## Overview of effective electron mass, effective hole mass and band gap for crystals of two elements

This page gives calculated effective electron mass, effective hole mass and band gap for 19 crystals of two elements. The calculations were done in Quantum ESPRESSO 7.5 at the r2SCAN level. These calculations start from structures that had already been relaxed with PBEsol. The mean atomic mass is not a calculated result. It follows directly from the formula.

| crystal | electron mass (mₑ) | hole mass (mₑ) | band gap (eV) | mean atomic mass (u) |
|---|---|---|---|---|
| BeH2 (P3_121) | 0.603 | 4.75 | 5.7 | 4 |
| Li3P (P6_3/mmc) | 0.305 | 0.67 | 1.1 | 13 |
| SiC7 (P-43m) | 0.395 | 0.39 | 2.8 | 14 |
| SiO2 (P4_12_12) | 0.532 | 1.82 | 6.1 | 20 |
| SiC (zinc blende) | 0.289 | 0.46 | 1.7 | 20 |
| MgO (rock salt) | 0.355 | 0.88 | 5.5 | 20 |
| KN3 (P4/mmm) | 0.705 | 1.96 | 4.0 | 20 |
| AlP (zinc blende) | 0.318 | 0.36 | 1.9 | 29 |
| NaCl (rock salt) | 0.400 | 1.32 | 5.9 | 29 |
| CaS (rock salt) | 0.409 | 0.51 | 2.8 | 36 |
| ZnO (wurtzite) | 0.186 | 0.55 | 1.3 | 41 |
| ZrO2 (fluorite) | 0.830 | 0.70 | 4.0 | 41 |
| SrF2 (fluorite) | 0.520 | 2.24 | 7.6 | 42 |
| CdF2 (fluorite) | 0.395 | 2.71 | 3.6 | 50 |
| BaO2 (I4/mmm) | 0.553 | 2.81 | 2.7 | 56 |
| HfO2 (fluorite) | 0.809 | 0.69 | 4.0 | 70 |
| HfO2 (P4_2/nmc) | 0.777 | 1.16 | 4.8 | 70 |
| BaS (rock salt) | 0.430 | 0.60 | 2.5 | 85 |
| CsAu (CsCl type) | 0.241 | 0.18 | 1.3 | 165 |

There is a rough trend that the band gap is larger where the effective hole mass is larger. BaO2 and MgO go the other way. Although the effective hole mass of BaO2 (2.81 mₑ) is larger than that of MgO (0.88 mₑ), the band gap of BaO2 (2.7 eV) is smaller than that of MgO (5.5 eV). Of all crystals in the table, BeH2 has the largest effective hole mass (4.75 mₑ) and CsAu the smallest effective hole mass (0.18 mₑ).